Calculation setup: PBEsol, code FLEUR. The table gives effective electron mass, effective hole mass and minimum direct gap for 10 crystals that contain nitrogen. Structures were not relaxed at this level but taken from an r2SCAN relaxation. The mean atomic mass is not a calculated result. It follows directly from the formula. Keep in mind that a calculation like this says nothing about whether each crystal can actually be made, and some are purely hypothetical.

```
crystal    structure  electron mass (mₑ)  hole mass (mₑ)  mean atomic mass (u)  minimum direct gap (eV)
TiZnN2          P3m1                 1.6            0.41                  35.3                    1.352
Sc3AlN4        P-43m                 0.5            1.94                  27.2                    2.363
GaBN2          P-4m2                 0.5            0.53                  27.1                    3.457
B2PN            P3m1                 0.4            0.33                  16.7                    0.962
Sc4AlInN6       C2/m                 0.4            0.49                  33.8                    1.598
B2PN           P-4m2                 0.3            0.31                  16.7                    1.155
Sc4InN5         Immm                 0.3            0.46                  36.5                    0.760
Sc6AlInN8       C2/m                 0.3            0.36                  32.7                    0.537
YSc4InN6          Cm                 0.3            0.38                  39.0                    0.514
YGaN2          P-4m2                 0.2            1.39                  46.7                    1.668
```

The minimum direct gap of GaBN2 is the largest in the set (3.457 eV), and that of YSc4InN6 is the smallest (0.514 eV). In most cases, the crystal with the larger effective hole mass also has the larger minimum direct gap. YSc4InN6 goes against this: its effective hole mass is larger than that of B2PN (P-4m2) (0.38 mₑ against 0.31 mₑ), yet its minimum direct gap is smaller (0.514 eV against 1.155 eV).